### Calculated volume per atom and density for crystals that contain tin

For each of 11 crystals that contain tin, the volume per atom and density were calculated with PBEsol in VASP and entered in the table below.

```
crystal,volume per atom (Å³),density (g/cm³)
SrCaSn (Pnma),33.78,4.037
CsSn2PCl6 (P4/mmm),30.55,3.337
SnPb3Te2Se2 (R3m),30.26,7.913
SnPb4Te3S2 (C2/m),29.87,7.752
KLaSn2Se6 (P4/mmm),28.68,5.149
SnPb2Se3 (Cmcm),27.69,7.696
SiGe6Sn (P3m1),23.80,5.082
Si2GeSnO8 (C2),15.35,3.385
Ca6SnO8 (Fm-3m),14.27,3.780
BaNiWSnO6 (F-43m),12.54,7.870
SrCuSnO4 (I4mm),12.51,6.329
```

Between volume per atom and density the table reveals no consistent trend. The density equals the mean atomic mass divided by the volume per atom. With the mass in u and the volume in Å³, the quotient is multiplied by 1.6605 to give g/cm³. The volume per atom hardly separates CsSn2PCl6 (30.55 Å³) from SnPb3Te2Se2 (30.26 Å³), yet the density does, at 3.337 g/cm³ and 7.913 g/cm³. It should be borne in mind that these calculations say nothing about whether every crystal listed can be synthesised. Some are known only on paper.